# Sheets that contain bismuth compared by band gap and electron affinity

Below are 16 sheets that contain bismuth with their band gap and electron affinity, as calculated using VASP 6.6.1 with HSE06. Structures used here had been relaxed beforehand with PBE+D3(BJ).

| crystal | form | band gap (eV) | electron affinity (eV) |
|---|---|---|---|
| BiSbI6 | single layer | 2.92 | 3.8 |
| MnBi2Te4 | 2 layers | 0.98 | 3.8 |
| BiSb3Te5Se | single layer | 1.04 | 4.2 |
| BiSb3Te4Se2 | single layer | 1.07 | 4.2 |
| BiSb3Te6 | 2 layers | 0.66 | 4.2 |
| MnBi2Te2Se2 | 2 layers | 1.41 | 4.2 |
| Bi2Te3 | parallel, Te over a deeper Te | 0.88 | 4.3 |
| Bi3SbTe6 | 2 layers | 0.80 | 4.3 |
| Bi2Te2Se | parallel, Te over Te | 1.10 | 4.4 |
| Bi2Sb2Te3Se3 | single layer | 1.07 | 4.4 |
| Bi2TeSe2 | single layer | 1.37 | 4.6 |
| Bi4BrCl3O4 | 2 layers | 3.47 | 4.6 |
| Bi4Te3Se3 | 2 layers | 0.89 | 4.6 |
| Bi3SbTe3Se3 | 2 layers | 0.69 | 4.7 |
| Bi2Se2S | single layer | 1.55 | 4.9 |
| Bi2Se3 | 2 layers | 0.91 | 5.0 |

Across these crystals, band gap shows no clear dependence on electron affinity. At the top of the band gap range sits Bi4BrCl3O4 with 3.47 eV. At the bottom is BiSb3Te6 with 0.66 eV. Averaged over the 12 crystals that contain tellurium, the band gap is 1.00 eV, against 2.21 eV for the rest.